# Calculated minimum optical phonon frequency, density and maximum zone-centre phonon frequency without LO shift for crystals that contain silver

This table gives computed minimum optical phonon frequency, density and maximum zone-centre phonon frequency without LO shift for 13 crystals that contain silver. The calculations used PBEsol as implemented in the unnamed code. The mean atomic mass follows from the composition. It is not an output of the calculations.

```
crystal             min. optical phonon at Γ (cm⁻¹)  density (g/cm³)  mean atomic mass (u)  max. phonon at Γ, no LO shift (cm⁻¹)
ZnAg2O4 (I4_1/amd)                               69             6.29                  49.3                                640.20
Cs2AgPdF6 (Fm-3m)                              −164             5.84                  59.4                                421.13
K5AgTe3 (P-62m)                                  22             2.98                  76.2                                146.46
In3Ag5S4 (Cm)                                   −42             5.61                  84.3                                357.04
TiIn2Ag (P3m1)                                   26             7.93                  96.3                                224.09
Ag3Sn (Pmmn)                                     66            10.11                 110.6                                162.04
Zr4AgAu (P4/mmm)                                 67             9.02                 111.6                                208.66
In3Ag2 (P-3m1)                                   53             8.36                 112.0                                139.32
AgSn3 (I4/mmm)                                   44             8.06                 116.0                                124.82
Ag2HgSiTe4 (I-42m)                               23             6.48                 119.4                                339.24
Ba6InAg (P-6m2)                                 −44             5.34                 130.8                                 94.62
InAgAuSn (P3m1)                                  76            10.11                 134.6                                170.78
Ta2AgSb3 (P-4m2)                                 86            11.36                 139.2                                207.64
```

Among these crystals, the minimum optical phonon frequency is highest for Ta2AgSb3 (86 cm⁻¹). It is lowest for Cs2AgPdF6 (−164 cm⁻¹). We observe a positive trend between the minimum optical phonon frequency and the density. Exceptions may occur. ZnAg2O4 and In3Ag2 form an exception. ZnAg2O4 leads in minimum optical phonon frequency, with 69 cm⁻¹ against 53 cm⁻¹. Its density is lower nonetheless, with 6.29 g/cm³ against 8.36 g/cm³. We report imaginary phonon frequencies as negative numbers in the table. Any such entry marks the structure as unstable in its present form.